A comparison of formation energy, density and volume per atom for crystals of space group Pmmn

Using rev-vdW-DF2 in VASP, the formation energy, density and volume per atom were calculated for 16 crystals of space group Pmmn, and these values make up the table below. It should be said that the mean atomic mass does not come from the calculations but simply from the formula of each crystal.

```
crystal  mean atomic mass (u)  formation energy (eV/atom)  density (g/cm³)  volume per atom (Å³)
WMoTe4                 131.70                     −0.1555            8.602                 25.42
Pb2AsF                 127.08                     −0.8408            8.338                 25.31
BiSBr                  106.98                     −0.6936            5.814                 30.56
MoTeSe                 100.84                     −0.4572            7.248                 23.10
WMoS4                   68.01                     −1.0062            6.302                 17.92
Sb2O3                   58.30                     −1.3020            5.702                 16.98
CoSBr                   56.97                     −0.6170            4.861                 19.46
NiSBr                   56.89                     −0.5198            4.750                 19.89
CrSBr                   54.65                     −0.9013            4.116                 22.05
InPN2                   43.45                      0.2666            4.563                 15.81
BSbN2                   40.15                      0.1181            5.692                 11.71
InBN2                   38.41                     −0.0833            5.621                 11.35
FeClO                   35.76                     −1.0588            3.782                 15.70
CrClO                   34.48                     −1.7210            3.634                 15.76
VClO                    34.13                     −1.9662            3.502                 16.18
AlBN2                   16.45                     −0.9861            2.880                  9.49
```

The volume per atom and the mean atomic mass appear to be linked, since a larger volume per atom generally comes with a higher mean atomic mass in this set. One exception can be seen when comparing VClO with BSbN2. Although VClO has the larger volume per atom (16.18 Å³ against 11.71 Å³), its mean atomic mass of 34.13 u is lower than that of BSbN2, which is 40.15 u. Of all the crystals in the table, BiSBr has the largest volume per atom at 30.56 Å³, while AlBN2 has the smallest volume per atom at 9.49 Å³. Taking only the 3 crystals that contain boron, the mean volume per atom is 10.85 Å³, while for the remaining crystals it is 20.32 Å³.